**Defect formation energy and gap between filled and empty levels for sulfur vacancies in crystals that contain sulfur: calculated values**

Below, the defect formation energy and gap between filled and empty levels are listed for 16 sulfur vacancies in crystals that contain sulfur. These values were obtained from calculations with PBEsol in Quantum ESPRESSO.

| crystal | crystal structure | defect | defect formation energy (eV) | gap between filled and empty levels (eV) |
|---|---|---|---|---|
| K3NaS2O8 | P-3m1 | S vacancy, cell of 27 atoms | 13.997 | 1.8 |
| Li3BS3 | Pnma | S vacancy (site 1 of 2), cell of 27 atoms | 3.896 | 1.7 |
| Zn5Se2S3 | R3m | S vacancy (site 3 of 3), cell of 29 atoms | 3.791 | 1.4 |
| Zn3SeS2 | R3m | S vacancy (site 4 of 4), cell of 35 atoms | 3.787 | 1.4 |
| Zn2SeS | R3m | S vacancy, cell of 27 atoms | 3.727 | 1.7 |
| MgCd2S3 | P3m1 | S vacancy (next to 1 Cd and 3 Mg), cell of 23 atoms | 3.545 | 1.5 |
| W3SeS5 | – | S vacancy (site 5 of 5), sheet, cell of 26 atoms | 3.183 | 1.2 |
| Zn3Cd2Se2S3 | R3m | S vacancy (site 2 of 3), cell of 29 atoms | 3.166 | 1.4 |
| ZnCd2SeS2 | P3m1 | S vacancy (site 3 of 4), cell of 35 atoms | 2.880 | 0.6 |
| Cd5Te2SeS2 | R3m | S vacancy (site 2 of 2), cell of 29 atoms | 2.759 | 0.4 |
| InTlS2 | R-3m | S vacancy, cell of 27 atoms | 2.392 | 0.4 |
| ZnHgS2 | P6_3mc | S vacancy (next to 1 Hg and 3 Zn), cell of 31 atoms | 2.218 | 0.6 |
| Pb3SeS2 | I4/mmm | S vacancy, cell of 29 atoms | 2.200 | 0.2 |
| SnPbSeS | Pmm2 | S vacancy, cell of 31 atoms | 1.816 | 0.0 |
| MgS | rock salt | S vacancy, cell of 31 atoms | 1.255 | 1.3 |
| Ge4SeS7 | R3m | S vacancy (site 2 of 3), cell of 23 atoms | 0.874 | 0.0 |

The gap between filled and empty levels and the defect formation energy broadly rise together: the crystals with a larger gap between filled and empty levels mostly have a higher defect formation energy. An exception is seen with the S vacancy in MgS and the S vacancy in Cd5Te2SeS2: the S vacancy in MgS has the larger gap between filled and empty levels (1.3 eV against 0.4 eV), yet its defect formation energy (1.255 eV) is lower than that of the S vacancy in Cd5Te2SeS2 (2.759 eV).

Neutral defects were assumed throughout, with energies referred to exchange of atoms with the pure elements.